For 14 crystals of space group P4/mmm, we calculated the elastic constant C33 and density of states near the Fermi level with PBEsol, using Quantum ESPRESSO. The results are collected in the table that follows.

\begin{tabular}{lrr}
\hline
crystal & C33 (GPa) & DOS within 0.2 eV of the Fermi level (states/eV per atom) \\
\hline
FePd3 & 275 & 0.777 \\
CaYAsS & 162 & 0.040 \\
MgZr2BrN3 & 261 & 0.182 \\
YScP2 & 228 & 0.116 \\
VWSi4 & 495 & 0.311 \\
FeNi & 335 & 0.612 \\
HfVB2 & 474 & 0.380 \\
RbCu4S3 & 71 & 0.490 \\
Al4CoPtRu2 & 358 & 0.417 \\
TiAl2Ru3 & 371 & 0.659 \\
TiTa3C4 & 701 & 0.324 \\
Hg2SeS & 115 & 0.456 \\
NaPbO2 & 310 & 0.179 \\
TiAlN2 & 459 & 0.257 \\
\hline
\end{tabular}

The highest elastic constant C33 belongs to TiTa3C4 (701 GPa), while RbCu4S3 has the lowest (71 GPa). There is no evident pattern connecting the density of states near the Fermi level with the elastic constant C33 among these crystals. Of the crystals in the table, 3 contain sulfur. Their mean elastic constant C33 is 116 GPa, against 388 GPa for the others.